The table covers 18 crystals of space group F-43m that contain lead. Their formation energy, density and lattice parameter a were obtained from calculations with PET-OMat-S in UPET.

| crystal | formation energy (eV/atom) | density (g/cm³) | a (Å) |
|---|---|---|---|
| FeCoAgPb | 0.5320 | 10.63 | 6.451 |
| FeCoCuPb | 0.4267 | 10.82 | 6.186 |
| Fe2CoPb | 0.3724 | 11.08 | 6.096 |
| CrCoIrPb | 0.3685 | 13.53 | 6.304 |
| FeCoNiPb | 0.3420 | 11.08 | 6.110 |
| TiCuPbH6 | 0.2263 | 5.41 | 7.358 |
| Zn2CdPb | 0.1958 | 8.34 | 7.104 |
| CdAg2Pb | 0.1055 | 9.94 | 7.098 |
| LiTiPbH6 | 0.0815 | 4.24 | 7.487 |
| InCuPtPb | 0.0169 | 12.26 | 6.801 |
| Mg2CdPb | -0.0106 | 6.07 | 7.385 |
| LiAlAuPb | -0.0353 | 8.59 | 6.971 |
| Na2CdPb | -0.1433 | 5.72 | 7.517 |
| Li2CuPb | -0.2119 | 7.04 | 6.453 |
| Li2CdPb | -0.2265 | 6.44 | 7.007 |
| Li2AgPb | -0.2922 | 7.10 | 6.752 |
| LiInPtPb | -0.3242 | 10.90 | 6.836 |
| YMgAuPb | -0.5477 | 9.08 | 7.234 |

Na2CdPb has the largest lattice parameter a in the table (7.517 Å), and Fe2CoPb has the smallest lattice parameter a (6.096 Å). Where the density is higher, the lattice parameter a is usually smaller. CdAg2Pb has a higher density than Li2CuPb, 9.94 g/cm³ against 7.04 g/cm³, but a larger lattice parameter a, 7.098 Å against 6.453 Å. This runs against the trend. Crystals that contain cobalt, 5 in total, average 6.229 Å in lattice parameter a. The remaining crystals average 7.077 Å.